# Maximum gap near the Fermi level, maximum atomic spin moment and outward shift of the neighbours of point defects in crystals that contain titanium

Below are the maximum gap near the Fermi level, maximum atomic spin moment and outward shift of the neighbours of 6 point defects in crystals that contain titanium, all computed with PBE using Quantum ESPRESSO.

| crystal | crystal structure | defect | max. gap near the Fermi level (eV) | max. spin moment of an atom (μB) | mean outward shift of neighbours (Å) |
|---|---|---|---|---|---|
| TiSiO4 | P-6m2 | Si vacancy, cell of 35 atoms | 3.086 | 0.78 | -0.047 |
| BaTiO3 | R3m | Ba vacancy, cell of 34 atoms | 2.564 | 0.12 | 0.040 |
| Mg2TiGeO6 | R3 | Mg-on-Ti antisite, cell of 40 atoms | 3.226 | 0.18 | 0.086 |
| SrCaTi2O6 | I-42m | Ti vacancy, cell of 39 atoms | 1.980 | 0.36 | 0.111 |
| BaSrTi2O6 | P4/mmm | Ti vacancy, cell of 29 atoms | 1.692 | 0.54 | 0.141 |
| Hf3TiO8 | C222 | Hf vacancy (site 2 of 2), cell of 35 atoms | 2.432 | 0.63 | 0.235 |

The largest outward shift of the neighbours belongs to the Hf vacancy in Hf3TiO8 at 0.235 Å, the smallest outward shift of the neighbours to the Si vacancy in TiSiO4 at -0.047 Å. Where the outward shift of the neighbours is larger, the maximum gap near the Fermi level is usually smaller. One exception is the Mg-on-Ti antisite in Mg2TiGeO6 compared with the Si vacancy in TiSiO4: a larger outward shift of the neighbours (0.086 Å against -0.047 Å), but a larger maximum gap near the Fermi level (3.226 eV against 3.086 eV).